Listed here are 12 crystals of space group P-6m2 with their maximum zone-centre phonon frequency without LO shift and elastic constant C12. These are calculated values, obtained with PBEsol in the unnamed plane-wave code, not measurements.

\begin{tabular}{lrr}
\hline
crystal & max. phonon at Γ, no LO shift (cm⁻¹) & C12 (GPa) \\
\hline
K2ZnHgAs2 & 194 & 40.15 \\
CuRh3 & 258 & 174.57 \\
In2Ni3Ag & 265 & 107.22 \\
Mn2CoIrGe2 & 284 & 211.96 \\
SrMgSi & 338 & 31.27 \\
TiAl2Cu & 339 & 71.09 \\
Ti2BrN & 442 & 86.07 \\
TiNi6Si4 & 459 & 165.55 \\
Na2LiCuS2 & 510 & 46.46 \\
Zr2Ta2VN5 & 621 & 184.43 \\
MgTi4InC2 & 648 & 75.35 \\
TaNbRuC & 657 & 194.23 \\
\hline
\end{tabular}

No clear connection between the maximum zone-centre phonon frequency without LO shift and the elastic constant C12 can be seen in these data. The highest elastic constant C12 in the table belongs to Mn2CoIrGe2 (211.96 GPa). The lowest elastic constant C12 belongs to SrMgSi (31.27 GPa). MgTi4InC2 and TaNbRuC have nearly the same maximum zone-centre phonon frequency without LO shift (648 cm⁻¹ and 657 cm⁻¹), but clearly different elastic constants C12: 75.35 GPa and 194.23 GPa.